The elastic constant C11, Debye temperature and density of crystals of space group R3m that contain antimony

Below you will find 9 crystals of space group R3m that contain antimony, each with its elastic constant C11, Debye temperature and density. These numbers were calculated, not measured: the method is PET-MAD-S 1.6, and the program is UPET.

\begin{tabular}{lrrr}
\hline
crystal & C11 (GPa) & elastic Debye temperature (K) & density (g/cm³) \\
\hline
AuSbTe2 & 78.35 & 166 & 8.641 \\
InBSb2 & 78.53 & 245 & 5.972 \\
In5Sb4As & 79.07 & 203 & 5.617 \\
In2SbAs & 80.40 & 206 & 5.601 \\
Al2GaIn2Sb5 & 82.81 & 226 & 5.067 \\
AlIn3Sb2As2 & 85.30 & 231 & 5.281 \\
In7Sb2As4P & 87.71 & 223 & 5.492 \\
Al2Ga2Sb3As & 101.12 & 282 & 4.780 \\
GaBSbAs & 164.58 & 387 & 5.655 \\
\hline
\end{tabular}

There is a tendency here: a higher Debye temperature usually goes along with a higher elastic constant C11. The trend is not followed by InBSb2 and In7Sb2As4P. The Debye temperature of InBSb2 is higher (245 K, against 223 K for In7Sb2As4P), while the elastic constant C11 of InBSb2, at 78.53 GPa, is lower than the 87.71 GPa of In7Sb2As4P. Averaged over the 3 crystals that contain gallium, the elastic constant C11 is 116.17 GPa. Over all the others, it is 81.56 GPa.